**A table of crystals of three elements with densities of states near the Fermi level**

We ran SCAN+rVV10 in VASP 6.6.1 on 8 crystals of three elements. What came out is the densities of states near the Fermi level you see in the table. Structures first, then these numbers. The structures were relaxed with r2SCAN. The mean atomic mass isn't a calculated result. It follows straight from the formula.

```
crystal   structure  mean atomic mass (u)  DOS within 0.2 eV of the Fermi level (states/eV per atom)
NaMoF6        Fm-3m                    29                                                      0.972
Cd2TeSe      P4/nmm                   108                                                      0.246
Ti2TaBi      P4/mmm                   121                                                      0.792
YPd2Ge2      I4/mmm                    89                                                      0.497
NiAuSn       I4/mmm                   125                                                      0.660
Co3IrMo4       Pmm2                    94                                                      0.880
Al2Ni5Pt     I4/mmm                    68                                                      0.487
Sr3Cu2O5       Immm                    47                                                      0.226
```

Sort by the mean atomic mass and look at the density of states near the Fermi level. It jumps around. No clear relation. Which crystal has the highest density of states near the Fermi level? That's NaMoF6, at 0.972 states/eV per atom. The lowest belongs to Sr3Cu2O5, at 0.226 states/eV per atom.